**Calculated minimum direct gap, effective hole mass, effective electron mass and mean nearest-neighbour distance for crystals that contain sulfur**

Here 7 crystals that contain sulfur appear with their minimum direct gap, effective hole mass, effective electron mass and mean nearest-neighbour distance, each computed with PBEsol using Quantum ESPRESSO.

```
crystal	minimum direct gap (eV)	hole mass (mₑ)	electron mass (mₑ)	mean nearest-neighbour distance (Å)
KLaHf2S6 (P4/mmm)	0.76	0.7	0.242	2.64
Cd2Pb2TeSeS2 (Amm2)	0.84	0.5	0.358	2.67
SrHf2PbS6 (Amm2)	0.98	0.4	0.398	2.58
HfSnS4 (I-4)	1.66	1.0	0.615	2.40
ZnS (wurtzite)	2.15	0.4	0.173	2.32
Ga2CdS4 (I-4)	2.16	0.5	0.209	2.32
ZnGa2S4 (I-4)	2.34	0.4	0.216	2.29
```

Crystals with a larger minimum direct gap mostly have a smaller mean nearest-neighbour distance. Cd2Pb2TeSeS2 and KLaHf2S6 go against this tendency: Cd2Pb2TeSeS2 has the larger minimum direct gap (0.84 eV against 0.76 eV), yet its mean nearest-neighbour distance is larger (2.67 Å against 2.64 Å). The mean nearest-neighbour distance ranges from 2.29 Å for ZnGa2S4 to 2.67 Å for Cd2Pb2TeSeS2.